Calculated density and mean nearest-neighbour distance for crystals that contain niobium

This table lists the density and mean nearest-neighbour distance of 8 crystals that contain niobium, as calculated with rSCAN in GPAW 26.7.0. The mean atomic mass is not a calculated result but follows from the formula.

| crystal | structure | mean atomic mass (u) | density (g/cm³) | mean nearest-neighbour distance (Å) |
|---|---|---|---|---|
| KNbO3 | Amm2 | 36 | 4.6 | 2.05 |
| NbCu3Te4 | P-43m | 99 | 6.2 | 2.61 |
| Nb3Ga2 | P4/mbm | 84 | 8.3 | 2.57 |
| NbAs | WC type | 84 | 8.0 | 2.62 |
| NbAg | CsCl type | 100 | 9.4 | 2.85 |
| KNbSe3 | R3m | 74 | 4.4 | 2.63 |
| KNbS3 | R3m | 46 | 3.2 | 2.49 |
| TiNbW2O8 | Pmmm | 53 | 7.9 | 1.98 |

Of all entries, NbAg has the largest mean nearest-neighbour distance, at 2.85 Å, and TiNbW2O8 the smallest, at 1.98 Å. As a rule, a larger mean nearest-neighbour distance goes with a higher mean atomic mass in this table, though not in every case. One exception is KNbSe3: its mean nearest-neighbour distance is larger than that of NbCu3Te4 (2.63 Å against 2.61 Å), yet its mean atomic mass is lower (74 u against 99 u).